**Values of outward shift of the neighbours, maximum shift of a host atom and maximum gap near the Fermi level for a set of point defects in crystals that contain germanium**

For 15 point defects in crystals that contain germanium, I calculated the outward shift of the neighbours, maximum shift of a host atom and maximum gap near the Fermi level with PBEsol in the unnamed plane-wave code, and the results are in the table below.

<table>
<tr><th>crystal</th><th>crystal structure</th><th>defect</th><th>mean outward shift of neighbours (Å)</th><th>max. shift of a host atom (Å)</th><th>max. gap near the Fermi level (eV)</th></tr>
<tr><td>SiGe</td><td>P2_1/m</td><td>Si-on-Ge antisite (next to 1 Ge and 3 Si), +2% biaxial strain in the (001) plane, cell of 64 atoms</td><td>−0.039</td><td>0.040</td><td>0.3</td></tr>
<tr><td>Ge5SnN8</td><td>Pm</td><td>N vacancy (site 7 of 8), cell of 27 atoms</td><td>−0.127</td><td>0.235</td><td>0.3</td></tr>
<tr><td>Ti2Pt2SiGe</td><td>P-4m2</td><td>Pt-on-Ge antisite, −0.75% biaxial strain in the (001) plane, cell of 48 atoms</td><td>0.126</td><td>0.127</td><td>0.4</td></tr>
<tr><td>CuIrGeS4</td><td>Imma</td><td>Ir-on-Ge antisite, cell of 28 atoms</td><td>−0.059</td><td>0.077</td><td>0.7</td></tr>
<tr><td>BaLiAgGeSe4</td><td>I-4</td><td>Se-on-Ge antisite, cell of 32 atoms</td><td>0.154</td><td>0.170</td><td>0.8</td></tr>
<tr><td>GeSn3O8</td><td>Cmmm</td><td>Sn vacancy (site 1 of 2), cell of 47 atoms</td><td>0.072</td><td>0.177</td><td>1.0</td></tr>
<tr><td>GeSnO4</td><td>Cmmm</td><td>Sn-on-Ge antisite, cell of 24 atoms</td><td>0.108</td><td>0.129</td><td>1.3</td></tr>
<tr><td>MgGa2GeN4</td><td>I-4</td><td>Ge-on-Mg antisite, cell of 32 atoms</td><td>0.053</td><td>0.053</td><td>1.5</td></tr>
<tr><td>ZrTiGe2O8</td><td>C222</td><td>O vacancy (next to 2 Ge, 2 O and 1 Ti), cell of 35 atoms</td><td>0.054</td><td>0.479</td><td>1.5</td></tr>
<tr><td>Ge2SnO6</td><td>C2</td><td>O vacancy (site 3 of 3), cell of 35 atoms</td><td>−0.240</td><td>0.319</td><td>2.5</td></tr>
<tr><td>Zr3GeO8</td><td>I-42m</td><td>O vacancy (3-fold site), cell of 47 atoms</td><td>−0.030</td><td>0.153</td><td>2.6</td></tr>
<tr><td>ZrHfGe2O8</td><td>I-4</td><td>O vacancy (site 2 of 2), cell of 23 atoms</td><td>−0.344</td><td>0.346</td><td>2.7</td></tr>
<tr><td>SiGe5N8</td><td>Cc</td><td>Si-on-Ge antisite (site 1 of 5), cell of 28 atoms</td><td>−0.083</td><td>0.106</td><td>2.7</td></tr>
<tr><td>Al2Ga2GeO8</td><td>C2/m</td><td>Ga vacancy, cell of 25 atoms</td><td>0.104</td><td>0.193</td><td>2.9</td></tr>
<tr><td>Si2GeN4</td><td>P2_1/m</td><td>Si-on-Ge antisite, cell of 42 atoms</td><td>−0.081</td><td>0.094</td><td>3.6</td></tr>
</table>

I can't see any clear relation between the maximum shift of a host atom and the maximum gap near the Fermi level in this table. A mean maximum shift of a host atom of 0.326 Å holds for the 3 crystals that contain zirconium, compared with 0.143 Å for the others. In terms of maximum shift of a host atom, the range runs from 0.040 Å for the Si-on-Ge antisite in SiGe up to 0.479 Å for the O vacancy in ZrTiGe2O8.